Below are 8 crystals that contain zirconium. Their density of states near the Fermi level, formation energy and volume per atom come from calculations with PBEsol, run in Quantum ESPRESSO.

```
crystal            DOS within 0.2 eV of the Fermi level (states/eV per atom)  formation energy (eV/atom)  volume per atom (Å³)
ZrHf2C3 (Immm)                                                          0.15                      −0.990                 12.41
Zr5CN4 (C2/m)                                                           0.30                      −1.791                 11.98
Zr2HfN3 (Immm)                                                          0.32                      −1.973                 11.65
Zr3HfN4 (Cmmm)                                                          0.32                      −1.972                 11.69
ZrNbPb2O6 (R3m)                                                         0.38                      −2.288                 13.84
Zr2AlN (P6_3/mmc)                                                       0.38                      −1.228                 16.07
Zr2TaSi2 (P4/mbm)                                                       0.41                      −0.907                 17.21
Zr3Zn (Pmm2)                                                            1.03                      −0.033                 20.15
```

Sorting the rows by volume per atom reveals a pattern. Crystals whose volume per atom is larger tend to have a formation energy that is higher, though not in every case. The tendency does not hold everywhere. Take ZrNbPb2O6 and Zr5CN4. The volume per atom of ZrNbPb2O6 is 13.84 Å³ and that of Zr5CN4 is 11.98 Å³, so ZrNbPb2O6 has the larger volume per atom. Even so, the formation energy of ZrNbPb2O6 is lower than that of Zr5CN4, −2.288 eV/atom compared with −1.791 eV/atom.

Zr3Zn has the highest formation energy in the table, −0.033 eV/atom. At the other end, ZrNbPb2O6 has the lowest formation energy, −2.288 eV/atom. Averaged over the 4 crystals that contain nitrogen, the formation energy is −1.741 eV/atom. Averaged over all other crystals, it is −1.054 eV/atom.